# Screening crystals that contain tin by density of states near the Fermi level and mean nearest-neighbour distance

This screening covered 7 crystals that contain tin. Their density of states near the Fermi level and mean nearest-neighbour distance were computed with HSE06 in the unnamed plane-wave code and are collected in the table.

<table>
<tr><th>crystal</th><th>DOS within 0.2 eV of the Fermi level (states/eV per atom)</th><th>mean nearest-neighbour distance (Å)</th></tr>
<tr><td>SiSnAs2 (I-42d)</td><td>0.03</td><td>2.5011</td></tr>
<tr><td>Cu2AuSn (Amm2)</td><td>0.22</td><td>2.7129</td></tr>
<tr><td>Ag2Sn (Cmcm)</td><td>0.23</td><td>2.9142</td></tr>
<tr><td>NiSn (NiAs type)</td><td>0.39</td><td>2.5703</td></tr>
<tr><td>LiPd2Sn (Heusler)</td><td>0.32</td><td>2.7231</td></tr>
<tr><td>AgAuPdSn2 (P3m1)</td><td>0.26</td><td>2.7497</td></tr>
<tr><td>HgSn2Te2Se (I4/mmm)</td><td>0.12</td><td>2.8061</td></tr>
</table>

No clear relation between density of states near the Fermi level and mean nearest-neighbour distance shows up in this table.